# A table of shear modulus, volume per atom and Poisson's ratio for crystals that contain arsenic

The table lists the shear modulus, volume per atom and Poisson's ratio of 12 crystals that contain arsenic. All values were calculated with MACE-MPA-0 in MACE.

| crystal | shear modulus (GPa) | volume per atom (Å³) | Poisson's ratio |
|---|---|---|---|
| Al3Sb3As4P2 (Cm) | 21 | 24.537 | 0.33 |
| CsYNi4As4 (C2/m) | 22 | 21.073 | 0.29 |
| In6SbAs5 (P3m1) | 19 | 30.781 | 0.33 |
| Al2Ga5InAs8 (Cm) | 31 | 24.275 | 0.30 |
| Ge3Sn3As8 (R-3m) | 11 | 25.375 | 0.41 |
| TiIrAs (half-Heusler) | 43 | 17.680 | 0.40 |
| Al2Ga2InAs4P (Cm) | 32 | 24.013 | 0.30 |
| CdSnAsP (R3m) | 16 | 27.937 | 0.35 |
| AlGa2BAs4 (Cm) | 35 | 21.143 | 0.29 |
| Al2Ga4SbAs2P3 (Cm) | 36 | 23.163 | 0.29 |
| LaScAs2O8 (I-4m2) | 39 | 13.840 | 0.34 |
| Al3In2As4N (Cm) | 29 | 22.585 | 0.33 |

Shear modulus and volume per atom mostly run in opposite directions. A higher shear modulus usually comes with a smaller volume per atom. An exception is Al2Ga2InAs4P. Its shear modulus of 32 GPa is higher than the 22 GPa of CsYNi4As4. Its volume per atom of 24.013 Å³ is larger than the 21.073 Å³ of CsYNi4As4.